Maximum zone-centre phonon frequency without LO shift, electronic permittivity, volume per atom and minimum direct gap across a set of crystals that contain rubidium

The table below collects the maximum zone-centre phonon frequency without LO shift, electronic permittivity, volume per atom and minimum direct gap of 8 crystals that contain rubidium, all of them calculated with PBEsol in Quantum ESPRESSO.

| crystal | structure | max. phonon at Γ, no LO shift (cm⁻¹) | electronic relative permittivity | volume per atom (Å³) | minimum direct gap (eV) |
|---|---|---|---|---|---|
| RbMgF3 | cubic perovskite | 401.6 | 2.2 | 13.4 | 7.3 |
| RbF | rock salt | 147.2 | 2.1 | 22.1 | 5.8 |
| CsRbCl2 | P-3m1 | 143.1 | 2.5 | 37.7 | 4.9 |
| RbBr | zinc blende | 92.2 | 2.1 | 55.8 | 4.3 |
| CsRbBr2 | P-3m1 | 89.9 | 2.6 | 43.1 | 4.2 |
| RbNbO3 | Amm2 | 592.2 | 5.4 | 13.4 | 3.0 |
| RbH | rock salt | 438.6 | 3.0 | 26.0 | 2.7 |
| RbTaO3 | cubic perovskite | 489.8 | 5.7 | 13.0 | 2.5 |

The largest minimum direct gap in the table belongs to RbMgF3 and the smallest to RbTaO3, the two values being 7.3 eV and 2.5 eV. Comparing the electronic permittivity with the minimum direct gap, one finds that a higher electronic permittivity goes with a smaller minimum direct gap in most of the table. A departure from this tendency is seen for RbMgF3 and RbBr. Of the two, RbMgF3 has the higher electronic permittivity, 2.2 compared with 2.1, whereas its minimum direct gap, 7.3 eV, is larger than the 4.3 eV of RbBr.